We calculate the maximum atomic spin moment and density of states near the Fermi level of 7 crystals that contain carbon with LDA (VWN), using FLEUR, and collect the results in the table below. Before these calculations, the crystal structures are relaxed with PBE. The calculations do not produce the mean atomic mass, which follows from the chemical formula.

| crystal | structure | max. spin moment of an atom (μB) | DOS within 0.2 eV of the Fermi level (states/eV per atom) | mean atomic mass (u) |
|---|---|---|---|---|
| Nb2VCN2 | P-3m1 | 0.00 | 0.62 | 46.1 |
| HgRu3C | Pm-3m | 0.00 | 1.35 | 103.2 |
| Mn3AsC | Pm-3m | 0.86 | 0.99 | 50.3 |
| Mn3GeC | Pm-3m | 0.94 | 0.69 | 49.9 |
| NbCrSiC | P4/mmm | 1.46 | 0.67 | 46.2 |
| Fe3HgC | Pm-3m | 1.53 | 1.16 | 76.0 |
| Fe4C | Pm-3m | 2.92 | 1.05 | 47.1 |

The density of states near the Fermi level and the maximum atomic spin moment show no clear relation in this table.